### Calculated formation energies for crystals that contain lanthanum

Below are 14 crystals that contain lanthanum. Their formation energies come from calculations with PBEsol, run in GPAW 26.7.0. One column needs no calculation at all. The mean atomic mass comes straight from the chemical formula.

| crystal | structure | mean atomic mass (u) | formation energy (eV/atom) |
|---|---|---|---|
| La3Ir2 | R-3 | 160 | -0.59 |
| La2NbCoS6 | P4/mmm | 62 | -1.28 |
| LaLuV2O8 | I-4m2 | 45 | -2.99 |
| LaNi2P2 | I4/mmm | 64 | -1.08 |
| CaLaIn2 | I4/mmm | 102 | -0.54 |
| La3Al2RuO9 | Cmmm | 48 | -2.94 |
| Cs2NaLaCl6 | P4/mmm | 64 | -2.16 |
| La2Ga11In | Cm | 83 | -0.39 |
| Ba2LaAg3O6 | P4/mmm | 69 | -1.65 |
| La4Sn3 | I-43d | 130 | -0.79 |
| LaCdHg2 | Heusler | 163 | -0.51 |
| LaGa6 | P4/nbm | 80 | -0.40 |
| LaInRh2Sn | I4mm | 116 | -0.59 |
| LaCo3Ni2 | Cmmm | 72 | -0.07 |

For the formation energy, the two ends of the range are LaCo3Ni2 and LaLuV2O8. LaCo3Ni2 sits at the top with -0.07 eV/atom, and LaLuV2O8 sits at the bottom with -2.99 eV/atom. The mean atomic mass and the formation energy tend to move together. A crystal with a higher mean atomic mass usually has a higher formation energy as well. The tendency does not hold everywhere. Take La3Ir2 and LaCo3Ni2. The mean atomic mass of La3Ir2 is 160 u and that of LaCo3Ni2 is 72 u, so La3Ir2 has the higher mean atomic mass. Even so, the formation energy of La3Ir2 is lower than that of LaCo3Ni2, -0.59 eV/atom compared with -0.07 eV/atom. A further exception comes from La4Sn3 and LaGa6. Here La4Sn3 has a higher mean atomic mass of 130 u, while LaGa6 has 80 u. Even so, the formation energy of La4Sn3 is lower: -0.79 eV/atom against -0.40 eV/atom. It helps to look at a subset. Among the crystals, 3 contain oxygen. Their mean formation energy is -2.53 eV/atom, against -0.76 eV/atom for the remaining ones. Not every crystal in this list is known to be makeable. Calculations like these do not settle that question, and some of the crystals exist only on paper.